Values of Young's modulus, volume per atom, formation energy and bulk modulus calculated for crystals that contain tungsten

Calculations with PET-OMat-S, carried out in UPET, provided the Young's modulus, volume per atom, formation energy and bulk modulus of the 17 crystals that contain tungsten given in the table.

| crystal | Young's modulus (GPa) | volume per atom (Å³) | formation energy (eV/atom) | bulk modulus (GPa) |
|---|---|---|---|---|
| WSi3C4 (P-43m) | 255.54 | 11.3 | 0.1970 | 200 |
| HfTa2CrW2 (C2/m) | 187.21 | 17.3 | 0.1318 | 204 |
| CoPtW6 (Pm-3) | 259.85 | 15.5 | 0.1066 | 283 |
| CoIrW2Mo4 (Pm) | 264.69 | 15.2 | 0.0067 | 265 |
| TiTaW2 (Cmm2) | 153.70 | 16.8 | -0.0066 | 202 |
| TaRu2W (Pmmm) | 205.49 | 15.5 | -0.0588 | 265 |
| WSi (WC type) | 207.18 | 14.9 | -0.0590 | 214 |
| ZrTaW2Mo4 (R-3m) | 225.49 | 16.7 | -0.0768 | 227 |
| Ni5IrWMo (Amm2) | 256.73 | 12.4 | -0.1013 | 245 |
| NbCo6W (P-6m2) | 317.92 | 11.8 | -0.1367 | 238 |
| WSi2 (P6_422) | 324.15 | 13.6 | -0.2631 | 214 |
| TiAl12WMo2 (P-1) | 212.10 | 15.3 | -0.2906 | 132 |
| TiAl2Co2W (C222_1) | 249.71 | 13.3 | -0.3132 | 172 |
| Ta2Nb2WP5 (R-3m) | 152.24 | 16.2 | -0.3275 | 163 |
| NbW3Si8 (C2/m) | 368.09 | 13.9 | -0.3677 | 205 |
| MgPt2W (P4/mmm) | 226.51 | 15.7 | -0.5034 | 170 |
| Ta4WMoC2N4 (Cm) | 557.71 | 10.8 | -0.8453 | 348 |

The largest volume per atom in the table is found for HfTa2CrW2, at 17.3 Å³, and the smallest for Ta4WMoC2N4, at 10.8 Å³. The Young's moduli and volumes per atom in the table are broadly anticorrelated: crystals with a higher Young's modulus mostly show a smaller volume per atom. One deviation from the trend is found when NbW3Si8 is compared with WSi3C4: with a higher Young's modulus (368.09 GPa against 255.54 GPa), NbW3Si8 nevertheless has a volume per atom that is larger (13.9 Å³ against 11.3 Å³).